The table below lists the density, maximum zone-centre phonon frequency without LO shift, mean nearest-neighbour distance and band gap of 6 crystals that contain magnesium, calculated with r2SCAN in VASP.

| crystal | structure | density (g/cm³) | max. phonon at Γ, no LO shift (cm⁻¹) | mean nearest-neighbour distance (Å) | band gap (eV) |
|---|---|---|---|---|---|
| Mg2SnO4 | spinel | 4.89 | 728.52 | 2.002 | 2.7 |
| Mg2CdN2 | P-3m1 | 4.97 | 513.20 | 2.180 | 0.9 |
| MgCu2 | cubic Laves | 5.97 | 310.22 | 2.602 | 0.0 |
| MgZrTlIr | F-43m | 11.62 | 278.22 | 2.875 | 0.8 |
| Mg6Te5Se | Cmmm | 4.71 | 213.80 | 2.869 | 1.1 |
| GdMg | CsCl type | 5.37 | 208.32 | 3.316 | 0.0 |

The crystals Mg2SnO4 and Mg2CdN2 have nearly the same density (4.89 g/cm³ and 4.97 g/cm³) but clearly different values of band gap (2.7 eV and 0.9 eV). The density and the band gap show a broad tendency to run in opposite directions. Crystals with a higher density mostly have a smaller band gap. The trend does not hold for all pairs. The density of MgZrTlIr is higher than that of GdMg (11.62 g/cm³ against 5.37 g/cm³), but its band gap is larger (0.8 eV against 0.0 eV).